Below are 10 crystals of space group P-3m1 with their minimum optical phonon frequency and band gap. All values were calculated with PBEsol using VASP 6.6.1.

| crystal | min. optical phonon at Γ (cm⁻¹) | band gap (eV) |
|---|---|---|
| MgAl2C2 | 221 | 1.7 |
| Al2Co | 172 | 0.0 |
| Li2TiN2 | 137 | 0.9 |
| MnFeTe2 | 136 | 0.0 |
| Hf2TaC2N | 108 | 0.0 |
| Ag2PbS2 | 51 | 0.2 |
| BaCd2Sb2 | 39 | 0.0 |
| Hf2P2S | −36 | 0.0 |
| Ca2NiPtO6 | −158 | 0.8 |
| YGaN2 | −223 | 0.3 |

In this table, band gap and minimum optical phonon frequency show no clear relation.

The table reports imaginary phonon frequencies as negative values. If one occurs, the structure is not stable in the form considered.